# Ionisation energy, minimum direct gap and electron affinity computed for films that contain aluminium

This table contains calculated values of ionisation energy, minimum direct gap and electron affinity for 12 films that contain aluminium. The calculations used PBE+D3 and were carried out in GPAW 26.7.0. Structural relaxation was performed separately, with PBE.

| crystal | crystal structure | film | ionisation energy (eV) | minimum direct gap (eV) | electron affinity (eV) |
|---|---|---|---|---|---|
| AlGa2As2N(010) | Imm2 | 7.7 Å | 4.4 | 0.2 | 4.251 |
| AlN(10-10) | P6_3/mmc | 8.6 Å | 4.8 | 1.7 | 3.010 |
| AlGaSbP(11-20) | R3m | 8.3 Å | 5.0 | 1.2 | 4.058 |
| AlInSbP(11-20) | P3m1 | 4.3 Å | 5.1 | 1.7 | 3.543 |
| AlGaSbAs(11-20) | P3m1 | 4.2 Å | 5.2 | 1.7 | 3.547 |
| Al2SbAs(11-20) | R3m | 4.2 Å | 5.2 | 1.9 | 3.467 |
| AlB3N4(11-20) | P3m1 | 6.8 Å | 5.4 | 2.3 | 3.114 |
| Al6As5P(010) | Cm | 18.1 Å | 5.4 | 1.5 | 4.372 |
| Al2PN(11-20) | P3m1 | 5.2 Å | 5.4 | 1.6 | 3.966 |
| Al2O3(0001) | R-3c | 4.4 Å | 5.6 | 3.4 | 2.201 |
| Al5GaN6(10-10) | P31m | 14.1 Å | 5.9 | 2.9 | 2.939 |
| AlH3(11-20) | R-3c | 9.0 Å | 6.6 | 2.3 | 4.629 |

In general, where the minimum direct gap is larger, the ionisation energy is higher too. The tendency does not hold for AlN(10-10) compared with Al6As5P(010). Although the minimum direct gap of AlN(10-10) is larger (1.7 eV against 1.5 eV), its ionisation energy, 4.8 eV, is lower than the 5.4 eV of Al6As5P(010).

Minimum direct gap ranges from 0.2 eV for AlGa2As2N(010) to 3.4 eV for Al2O3(0001). The 4 crystals that contain arsenic have a mean minimum direct gap of 1.3 eV. The others have a mean of 2.1 eV.